Point defects in crystals that contain tin: calculated change in volume per atom, distance to the site's neighbours and substitution energy

Calculated change in volume per atom, distance to the site's neighbours and substitution energy of 6 point defects in crystals that contain tin are collected in the table. All values were obtained with PET-OMAD-S in UPET 0.3.1.

\begin{tabular}{lrrrrr}
\hline
crystal & crystal structure & defect & change in volume (\%) & mean distance to neighbours (Å) & substitution energy (eV) \\
\hline
Si2Ge2SnC & Cm & Ga-doped, cell of 36 atoms & -1.418 & 2.3314 & -0.42 \\
Au5Sn & R32 & Cu-doped, cell of 24 atoms & -1.214 & 2.8714 & 0.08 \\
Sn3TeSe2 & P-3m1 & Bi-doped, cell of 24 atoms & -0.482 & 3.0853 & 0.99 \\
BaSnO3 & cubic perovskite & Pb-doped, cell of 35 atoms & -0.270 & 2.9318 & 4.27 \\
Si2Ge3Sn & P3m1 & Ga-doped, cell of 24 atoms & 0.295 & 2.4415 & -0.16 \\
MgSnAs2 & R3m & Te-doped, cell of 28 atoms & 1.999 & 2.7746 & -0.54 \\
\hline
\end{tabular}

Where the substitution energy is higher, the distance to the site's neighbours is usually larger too. Compared with Te-doped MgSnAs2, Ga-doped Si2Ge2SnC has a higher substitution energy (−0.42 eV against −0.54 eV) but a smaller distance to the site's neighbours (2.3314 Å against 2.7746 Å), contrary to the trend. The substitution energy spans from −0.54 eV for Te-doped MgSnAs2 to 4.27 eV for Pb-doped BaSnO3.

The defects are neutral, and their energies refer to atoms exchanged with the pure elements.